# Point defects in crystals that contain silicon compared by defect formation energy, outward shift of the neighbours, density of states near the Fermi level and maximum shift of a host atom

We calculated the defect formation energy, outward shift of the neighbours, density of states near the Fermi level and maximum shift of a host atom of 9 point defects in crystals that contain silicon with PBEsol in Quantum ESPRESSO, and the table summarizes the results.

| crystal | crystal structure | defect | defect formation energy (eV) | mean outward shift of neighbours (Å) | DOS within 0.4 eV of the Fermi level (states/eV per atom) | max. shift of a host atom (Å) |
|---|---|---|---|---|---|---|
| NbW2Si5Ge | Cm | Ge-on-W antisite (next to 2 Ge and 8 Si), cell of 27 atoms | 4.202 | 0.088 | 0.26 | 0.142 |
| Zr3W2Si3 | P6_3/mcm | Zr-on-W antisite, cell of 32 atoms | −0.489 | 0.052 | 0.55 | 0.072 |
| Ti5Si3 | P6_3/mcm | Si-on-Ti antisite (8-fold site), cell of 32 atoms | 0.102 | −0.001 | 0.71 | 0.091 |
| WMoSi4 | C2/m | Mo-on-W antisite, cell of 36 atoms | −0.479 | −0.003 | 0.12 | 0.005 |
| Mo3Si | Pm-3n | Si-on-Mo antisite, cell of 32 atoms | 2.546 | −0.009 | 0.50 | 0.067 |
| Ti2SiGe | Pmmm | Si vacancy, cell of 31 atoms | 2.110 | −0.020 | 0.71 | 0.100 |
| Ti3NbSi4 | Pmmm | Ti vacancy (site 3 of 3), −1.2% biaxial strain in the (001) plane, cell of 31 atoms | 1.847 | −0.070 | 0.60 | 0.148 |
| ZrSi2 | Cmcm | Zr vacancy, cell of 29 atoms | 1.586 | −0.127 | 0.24 | 0.216 |
| CaLi4MgSi2 | R3m | Li vacancy (next to 4 Li, 3 Mg and 3 Si), cell of 31 atoms | 0.476 | −0.276 | 0.21 | 0.977 |

If we separate out the 3 crystals that contain titanium, their mean density of states near the Fermi level comes to 0.67 states/eV per atom, against 0.31 states/eV per atom for the rest. In this table there is no clear relation between the density of states near the Fermi level and the outward shift of the neighbours. The defects are neutral, and their energies are for atoms exchanged with the pure elements.